## Lattice parameter a, lattice parameter b and density for a set of crystals of space group Pnnm

Using VASP 6.6.1 at the LAK level, we obtained the lattice parameter a, lattice parameter b and density of 9 crystals of space group Pnnm, as listed below.

```
crystal,a (Å),b (Å),density (g/cm³)
OsAs2,5.4565,6.26,10.7
FeAs2,5.3158,6.08,7.3
WSb2,6.5392,7.12,9.9
RuP2,5.1419,5.96,6.0
CdCl2,6.0252,6.41,4.0
ZnCl2,5.7770,6.21,3.5
CaCl2,6.1687,6.48,2.2
RuAs2,5.4921,6.29,7.9
RuSb2,6.0615,6.83,8.4
```

There is a clear tendency for the lattice parameter a to be larger in crystals whose lattice parameter b is larger. One departure from this trend involves OsAs2 and ZnCl2: although the lattice parameter b of OsAs2 is larger (6.26 Å versus 6.21 Å), its lattice parameter a, 5.4565 Å, is smaller than that of ZnCl2, 5.7770 Å. Of all entries, WSb2 has the largest lattice parameter b (7.12 Å) and RuP2 the smallest (5.96 Å).